In this section we turn to 14 crystals of two elements, whose Fermi velocity and density of states near the Fermi level were calculated with PBEsol using FLEUR and are set out in the table below. It should be said that the structures were not relaxed in these calculations but had been relaxed beforehand with LDA. The mean atomic mass is listed alongside the calculated values, although it follows simply from the composition given by the formula.

| crystal | structure | mean Fermi velocity (×10⁵ m/s) | DOS within 0.2 eV of the Fermi level (states/eV per atom) | mean atomic mass (u) |
|---|---|---|---|---|
| FeP | zinc blende | 4.02 | 0.7 | 43.4 |
| NbSi2 | I4/mmm | 6.72 | 0.3 | 49.7 |
| SiGe | I-4m2 | 13.26 | 0.4 | 50.4 |
| MnFe3 | C2/m | 2.93 | 1.6 | 55.6 |
| FeNi | CsCl type | 2.62 | 1.5 | 57.3 |
| ScGe | rock salt | 5.33 | 0.8 | 58.8 |
| TiMo | Cmme | 3.04 | 1.4 | 71.9 |
| NiRu | R-3m | 3.82 | 1.3 | 79.9 |
| Zr2Cu | I4/mmm | 4.23 | 0.6 | 82.0 |
| ZnPd | R-3m | 8.13 | 0.4 | 85.9 |
| GdSc | CsCl type | 3.30 | 1.4 | 101.1 |
| Pd3Te | Fm-3m | 6.89 | 0.4 | 111.7 |
| Pd3Ir | P-3m1 | 2.53 | 1.6 | 127.9 |
| GaBi | CsCl type | 12.46 | 0.5 | 139.4 |

The Fermi velocities range from 2.53 ×10⁵ m/s for Pd3Ir up to 13.26 ×10⁵ m/s for SiGe. The density of states near the Fermi level broadly moves against the Fermi velocity, so that crystals whose Fermi velocity is higher tend to have a density of states near the Fermi level that is lower.

Compare GaBi and NbSi2. Although the Fermi velocity of GaBi is higher (12.46 ×10⁵ m/s against 6.72 ×10⁵ m/s), its density of states near the Fermi level (0.5 states/eV per atom) is higher than the 0.3 states/eV per atom of NbSi2. A mean Fermi velocity of 3.19 ×10⁵ m/s is found for the 3 crystals that contain iron, and of 6.34 ×10⁵ m/s for the rest.